# Calculated maximum gap near the Fermi level, change in volume per atom and distance to the site's neighbours of point defects in crystals that contain phosphorus

We report here the maximum gap near the Fermi level, change in volume per atom and distance to the site's neighbours of 8 point defects in crystals that contain phosphorus, as calculated at the PBEsol+D3(BJ) level in GPAW.

| crystal | crystal structure | defect | max. gap near the Fermi level (eV) | change in volume (%) | mean distance to neighbours (Å) |
|---|---|---|---|---|---|
| B6P | R-3m | Si-doped, cell of 28 atoms | 2.4 | 1.41 | 1.9602 |
| GaP | zinc blende | 6.25% Se | 1.3 | 0.82 | 2.5120 |
| GaAlP2 | P3m1 | Si-doped, cell of 36 atoms | 1.2 | 0.55 | 2.3876 |
| ZnSiP2 | I-42d | 25% Sn | 1.1 | 4.40 | 2.4577 |
| Al2Ga4As3P3 | P3m1 | Ge-doped, cell of 36 atoms | 0.8 | 0.63 | 2.4196 |
| GaInP2 | P3m1 | 25% Cd | 0.8 | -0.75 | 2.4747 |
| AlGa2AsP2 | P3m1 | Ge-doped, cell of 24 atoms | 0.8 | 0.13 | 2.4190 |
| Ga2AsP | R3m | 12.5% Si | 0.5 | -0.88 | 2.3361 |

The largest change in volume per atom in the table is that of ZnSiP2 with 25% Sn (4.40 %), and the smallest is that of Ga2AsP with 12.5% Si (-0.88 %). Crystals with a larger maximum gap near the Fermi level generally have a larger change in volume per atom as well. This tendency is not without exceptions. GaP with 6.25% Se has a larger maximum gap near the Fermi level than ZnSiP2 with 25% Sn (1.3 eV against 1.1 eV), yet its change in volume per atom is smaller (0.82 % against 4.40 %).